**How films with (001) faces compare in surface energy and minimum direct gap**

Using GPAW 26.7.0 and r2SCAN, we calculated the surface energy and minimum direct gap for 15 films with (001) faces, and the table shows the results.

```
crystal      crystal structure    film  surface energy (J/m²)  minimum direct gap (eV)
PbSe(001)            rock salt  15.4 Å                   0.24                      1.0
AuTeI(001)              P2_1/c   7.1 Å                   0.14                      1.6
RbBSe3(001)             P2_1/c   8.9 Å                   0.25                      2.0
InI(001)                  Cmcm   4.7 Å                   0.12                      2.3
BaS(001)             rock salt  12.9 Å                   0.37                      2.5
SiO2(001)               rutile   4.0 Å                   3.17                      3.1
BaO2(001)               I4/mmm   3.4 Å                   0.36                      3.3
Ta2O5(001)                C2/c  13.4 Å                   1.78                      3.3
ZrO2(001)             P4_2/mnm   8.1 Å                   2.04                      3.5
AlN(001)             rock salt  10.1 Å                   1.52                      3.8
MgS(001)             rock salt  10.4 Å                   0.49                      4.0
CsI(001)             rock salt  15.6 Å                   0.08                      4.5
YAsO4(001)              I4_1/a  11.1 Å                   0.92                      4.6
MgH2(001)               rutile  18.0 Å                   0.81                      4.7
LiBr(001)            rock salt  16.5 Å                   0.16                      5.8
```

No crystal in the table exceeds the minimum direct gap of LiBr(001), at 5.8 eV, and none falls below that of PbSe(001), at 1.0 eV. In this table, surface energy and minimum direct gap show no clear connection.